# Computed minimum optical phonon frequency, maximum zone-centre phonon frequency without LO shift, volume per atom and density for a set of crystals that contain antimony

The following table holds results for 12 crystals that contain antimony, namely their minimum optical phonon frequency, maximum zone-centre phonon frequency without LO shift, volume per atom and density. These were computed with r2SCAN in the unnamed code.

| crystal | min. optical phonon at Γ (cm⁻¹) | max. phonon at Γ, no LO shift (cm⁻¹) | volume per atom (Å³) | density (g/cm³) |
|---|---|---|---|---|
| B4SbAsP2 (Cm) | 142 | 768.2 | 13.69 | 4.58 |
| FeNiSb (half-Heusler) | 179 | 235.6 | 16.63 | 7.87 |
| Cu3SbS4 (I-42m) | 73 | 316.9 | 19.36 | 4.72 |
| Th2SbN2 (I4/mmm) | 62 | 553.6 | 22.81 | 8.94 |
| AuSb2 (Pa-3) | 47 | 161.1 | 25.48 | 9.57 |
| Al7Sb3As4 (R3m) | 35 | 378.4 | 25.61 | 3.95 |
| In3SbP2 (I-4m2) | 46 | 303.6 | 28.69 | 5.09 |
| ZnAlSbTe (R3m) | 48 | 320.2 | 29.04 | 4.89 |
| Ga2InSb3 (C222) | 46 | 212.6 | 30.87 | 5.55 |
| Ga4In3Sb7 (R3m) | 24 | 215.2 | 31.62 | 5.54 |
| AlGaIn2Sb4 (P3m1) | 28 | 311.0 | 32.16 | 5.25 |
| GaIn2Sb3 (Imm2) | 43 | 205.4 | 32.98 | 5.58 |

The largest volume per atom in the table belongs to GaIn2Sb3 (32.98 Å³), and the smallest to B4SbAsP2 (13.69 Å³). As a general tendency, the minimum optical phonon frequency and the volume per atom move in opposite directions: crystals whose minimum optical phonon frequency is higher usually have a smaller volume per atom. This does not hold for Ga2InSb3 and Al7Sb3As4. Although Ga2InSb3 has the higher minimum optical phonon frequency of the two (46 cm⁻¹ against 35 cm⁻¹), its volume per atom is larger, at 30.87 Å³ against 25.61 Å³. If only the 5 crystals that contain indium are considered, the mean volume per atom is 31.26 Å³. The remaining crystals give a mean of 21.80 Å³.

The calculations describe the crystals as given, but they do not establish that all of them can be made. Some have so far existed only on paper.